### Calculated density and volume per atom for crystals that contain aluminium

Using UPET with PET-OMAD-S, we computed the density and volume per atom of 11 crystals that contain aluminium. The table gives the values. The mean atomic mass needed no calculation beyond the formula.

```
crystal     structure  mean atomic mass (u)  density (g/cm³)  volume per atom (Å³)
AlGaIn2P4        Amm2                    56              4.1                 22.72
HfAlRu3N3       P-6m2                    69              9.9                 11.54
Al3Cu2Ir         Cmmm                    67              8.5                 13.06
AlGaIn2P4          Cm                    56              4.1                 22.69
MgTiAlInN4       P3m1                    34              4.7                 12.01
AlMo4C3      P6_3/mmc                    56              7.9                 11.71
Lu2Al8Co       P4/mmm                    57              5.6                 16.99
AlGa5As6         Pmm2                    69              5.0                 22.76
AlInO2           R-3m                    43              6.2                 11.69
Al5GaAs2P4         Pm                    40              3.1                 21.18
Li4Al2CdPd        R3m                    38              4.1                 15.06
```

Crystals with a larger volume per atom mostly had a lower density, though not in every case. Comparing AlGa5As6 with Al5GaAs2P4 gave an exception. AlGa5As6 had a larger volume per atom, 22.76 Å³ against 21.18 Å³, and still a density that was higher, 5.0 g/cm³ against 3.1 g/cm³. The mean atomic mass of AlGa5As6 was 69 u, against 40 u for Al5GaAs2P4. This heavier average outweighed its larger volume per atom and made AlGa5As6 the denser crystal.